### Band gap and formation energy for a set of crystals that contain lanthanum

Below are the band gap and formation energy of 7 crystals that contain lanthanum. They come from PBE calculations in VASP 6.6.1. The mean atomic mass follows directly from the composition. It is not computed. With PBE, calculated band gaps usually fall below measured values.

```
crystal    structure  band gap (eV)  mean atomic mass (u)  formation energy (eV/atom)
La5YO9          P3m1          3.800                 61.83                     -3.4470
La2YAlO6          Pm          3.221                 48.97                     -3.3013
La2NiSiO6        P-1          1.214                 46.06                     -2.7132
KLaSn2O6        Pmm2          1.140                 51.14                     -2.1125
LaRu3Si2      P6/mmm          0.000                 83.05                     -0.6341
La7Ir3        P6_3mc          0.000                154.90                     -0.5865
LaCrSb3         Pbcm          0.000                111.24                     -0.4999
```

The formation energy is highest for LaCrSb3, at -0.4999 eV/atom, and lowest for La5YO9, at -3.4470 eV/atom. Crystals with a larger band gap tend to have a lower formation energy. The mean formation energy is -2.8935 eV/atom among the 4 crystals that contain oxygen and -0.5735 eV/atom among the remaining ones.